**Results for crystals that contain palladium: elastic constant C12 and basal-plane phonon-limited resistivity at 300 K**

The following table holds elastic constant C12 and basal-plane phonon-limited resistivity at 300 K of 11 crystals that contain palladium, as computed with PBEsol in the unnamed plane-wave code. The mean atomic mass is not a calculated result. It follows directly from the formula.

| crystal | C12 (GPa) | mean atomic mass (u) | basal-plane phonon-limited resistivity at 300 K (μΩ cm) |
|---|---|---|---|
| Ag2AuPd (P-6m2) | 133.85 | 129.8 | 2.59 |
| InAuPd2 (P3m1) | 125.17 | 131.2 | 10.74 |
| AgPdSnSb (P3m1) | 86.49 | 113.7 | 12.17 |
| InAuPd2Sn (P3m1) | 115.33 | 128.7 | 13.85 |
| CaPd5 (P6/mmm) | 94.47 | 95.4 | 19.24 |
| AgAuPd2Sn2 (P-3m1) | 130.00 | 125.9 | 19.39 |
| CuAuPdSn2 (P3m1) | 120.87 | 120.9 | 19.89 |
| YPd2Si2 (I4/mmm) | 74.91 | 71.6 | 22.02 |
| Y3Zn2Pd (P4/mmm) | 57.64 | 84.0 | 35.15 |
| ScPdSi (P-62m) | 78.86 | 59.8 | 50.00 |
| Zr3Al3Cu2Pd (P-62m) | 83.93 | 65.3 | 66.01 |

The elastic constant C12 spans from 57.64 GPa for Y3Zn2Pd to 133.85 GPa for Ag2AuPd. We see a general tendency for a higher mean atomic mass to go with a higher elastic constant C12. Y3Zn2Pd and ScPdSi do not fit the tendency. With the higher mean atomic mass (84.0 u against 59.8 u), Y3Zn2Pd still has the lower elastic constant C12 (57.64 GPa against 78.86 GPa).